For 9 crystals of space group P3m1, the volume per atom and density were calculated with PBEsol using VASP 6.6.1, and the results are given below. The mean atomic mass listed in the table follows from the formula of each crystal rather than from the computed results.

```
crystal       volume per atom (Å³)  density (g/cm³)  mean atomic mass (u)
Ni2Ru5Si2Ge2                 13.34             9.33                    75
Ta2VWN4                       9.93            13.64                    82
Al6Pt3Ir                     15.77             9.89                    94
ZrTiAs2                      18.36             6.53                    72
ZrHfSi4N6                    10.40             6.20                    39
Al2GaBAs4                    20.53             4.39                    54
CdSnS2                       28.05             4.37                    74
GaIn4B3Sb8                   26.94             5.92                    96
IrRu3                        13.50            15.23                   124
```

A tendency is seen for the density to be lower where the volume per atom is larger. An exception to this tendency is Al6Pt3Ir: its volume per atom is larger than that of ZrHfSi4N6 (15.77 Å³ against 10.40 Å³), yet its density is higher (9.89 g/cm³ against 6.20 g/cm³). That Al6Pt3Ir is denser than ZrHfSi4N6 while taking up more volume per atom is accounted for by the average mass of its atoms, 94 u compared with 39 u. The largest volume per atom in the table is found for CdSnS2 (28.05 Å³), the smallest for Ta2VWN4 (9.93 Å³).